**Mean nearest-neighbour distance, birefringence, maximum zone-centre phonon frequency without LO shift and minimum direct gap of crystals that contain zinc**

We calculated the mean nearest-neighbour distance, birefringence, maximum zone-centre phonon frequency without LO shift and minimum direct gap of 10 crystals that contain zinc with PBEsol, using VASP. The results are collected in the table.

| crystal | mean nearest-neighbour distance (Å) | birefringence, extraordinary less ordinary index | max. phonon at Γ, no LO shift (cm⁻¹) | minimum direct gap (eV) |
|---|---|---|---|---|
| ZnCN2 (I-42d) | 1.4158 | 0.481 | 2116.08 | 3.856 |
| Mg4ZnCdO6 (P-3m1) | 2.1315 | 0.002 | 642.27 | 2.189 |
| CsZnCl3 (cubic perovskite) | 2.6842 | 0.000 | 197.70 | 1.641 |
| ZnAl2Se4 (spinel) | 2.4766 | 0.000 | 383.78 | 1.565 |
| ZnAl2O4 (spinel) | 1.9221 | 0.000 | 754.51 | 3.967 |
| Mg3ZnSe4 (P-43m) | 2.5021 | 0.000 | 305.05 | 2.081 |
| Mg3Zn2O5 (I4/mmm) | 2.1035 | −0.018 | 608.04 | 3.101 |
| MgZn3S4 (P3m1) | 2.3342 | −0.019 | 388.70 | 2.258 |
| KZn2BO3F2 (R32) | 1.7724 | −0.111 | 1266.94 | 3.830 |
| KLiZnS2 (I-4m2) | 2.5730 | −0.169 | 436.03 | 2.542 |

The mean nearest-neighbour distance did not follow the birefringence in any clear way here. At the top of the range for birefringence was ZnCN2 with 0.481. At the bottom was KLiZnS2 with -0.169.